# Table of change in volume per atom, distance to the site's neighbours and density of states near the Fermi level for indium-doped crystals

For 9 indium-doped crystals, the change in volume per atom, distance to the site's neighbours and density of states near the Fermi level were calculated with r2SCAN in VASP 6.6.1 and collected in the table below.

```
crystal     crystal structure                      defect  change in volume (%)  mean distance to neighbours (Å)  DOS within 0.4 eV of the Fermi level (states/eV per atom)
TiMoCN                   P3m1  In-doped, cell of 36 atoms                  2.10                            2.324                                                      0.483
TiMoN2                    P-6  In-doped, cell of 36 atoms                  1.84                            2.231                                                      0.202
Al12W                    Im-3  In-doped, cell of 26 atoms                  1.83                            2.897                                                      0.310
AlRu                CsCl type  In-doped, cell of 32 atoms                  1.81                            2.752                                                      0.620
Mg16ScAl12              I-43m  In-doped, cell of 29 atoms                  0.80                            3.265                                                      0.373
Mg2Cd3Ag3               P-6m2  In-doped, cell of 24 atoms                  0.75                            3.022                                                      0.265
CaHg                CsCl type  In-doped, cell of 32 atoms                  0.51                            3.297                                                      0.553
HgPd                   P4/mmm  In-doped, cell of 32 atoms                 -0.05                            2.908                                                      0.307
Sb                       R-3m  In-doped, cell of 32 atoms                 -0.80                            2.940                                                      0.201
```

Of the crystals listed, In-doped CaHg had the largest distance to the site's neighbours, 3.297 Å, and In-doped TiMoN2 had the smallest distance to the site's neighbours, 2.231 Å. Crystals with a larger distance to the site's neighbours tended to have a smaller change in volume per atom. The tendency did not hold for In-doped Mg16ScAl12 and In-doped HgPd. With a larger distance to the site's neighbours (3.265 Å against 2.908 Å), In-doped Mg16ScAl12 nevertheless had the larger change in volume per atom of the two (0.80 % against -0.05 %). For In-doped Al12W the distance to the site's neighbours came to 2.897 Å and for In-doped HgPd to 2.908 Å, almost the same, yet the change in volume per atom was 1.83 % for In-doped Al12W and -0.05 % for In-doped HgPd.